Notes on density of states near the Fermi level and maximum atomic spin moment in point defects in crystals that contain oxygen

Calculated density of states near the Fermi level and maximum atomic spin moment for 6 point defects in crystals that contain oxygen (RPBE, SIESTA 5.4.2). Structures were relaxed beforehand with PBEsol.

```
crystal	crystal structure	defect	DOS within 0.4 eV of the Fermi level (states/eV per atom)	max. spin moment of an atom (μB)
Al2NiO4	spinel	Sb-doped, cell of 28 atoms	0.3	1.5
Ba2Mn2Bi2O	P6_3/mmc	25% Ga	0.3	4.5
NaNiO2	C2/m	12.5% N	0.3	0.7
NbVO4	P-42_1m	H interstitial, cell of 25 atoms	0.3	1.8
InFeO3	P6_3/mmc	In vacancy, cell of 29 atoms	0.4	2.9
IrO2	Pa-3	Fe-doped, cell of 24 atoms	0.6	1.5
```

The largest maximum atomic spin moment in the table is that of Ba2Mn2Bi2O with 25% Ga (4.5 μB), the smallest that of NaNiO2 with 12.5% N (0.7 μB). Sorting by density of states near the Fermi level does not put the maximum atomic spin moment in any recognisable order.